## Table of maximum zone-centre phonon frequency without LO shift, bulk modulus and minimum optical phonon frequency for crystals that contain aluminium

The table lists the maximum zone-centre phonon frequency without LO shift, bulk modulus and minimum optical phonon frequency of 10 crystals that contain aluminium. All values were calculated with optB88-vdW in SIESTA.

| crystal | structure | max. phonon at Γ, no LO shift (cm⁻¹) | bulk modulus (GPa) | min. optical phonon at Γ (cm⁻¹) |
|---|---|---|---|---|
| Al2SeS | R3m | 470 | 30.8 | 73 |
| Al3BiSb2 | I-4m2 | 319 | 45.8 | 48 |
| Al3Sb2As | I-4m2 | 347 | 54.8 | 65 |
| AlBP2 | R3m | 693 | 100.6 | 138 |
| Al3Rh | Cu3Au type | 351 | 129.6 | 117 |
| YAlN2 | P3m1 | 737 | 129.6 | 58 |
| Al4PN3 | Cm | 630 | 141.3 | 149 |
| NbAlPb2O6 | Fm-3m | 786 | 172.3 | 41 |
| YScAlN3 | P3m1 | 654 | 190.8 | 142 |
| YAlO3 | cubic perovskite | 778 | 206.0 | -60 |

YAlO3 has the highest bulk modulus of the table, 206.0 GPa. Al2SeS has the lowest, 30.8 GPa. Crystals with a higher maximum zone-centre phonon frequency without LO shift mostly have a higher bulk modulus as well. Compare Al2SeS with Al3Sb2As. Al2SeS has the higher maximum zone-centre phonon frequency without LO shift of the two, 470 cm⁻¹ against 347 cm⁻¹. Its bulk modulus is still lower, 30.8 GPa against 54.8 GPa. This pair is an exception. Taken together, the 3 crystals that contain yttrium average 175.5 GPa in bulk modulus. The remaining crystals average 96.5 GPa. A similar maximum zone-centre phonon frequency without LO shift does not imply a similar bulk modulus. Al3Sb2As has 347 cm⁻¹ and Al3Rh has 351 cm⁻¹. The bulk moduli are 54.8 GPa and 129.6 GPa. The phonon table lists imaginary frequencies as negative numbers. Each such entry shows that the structure is not stable in this form.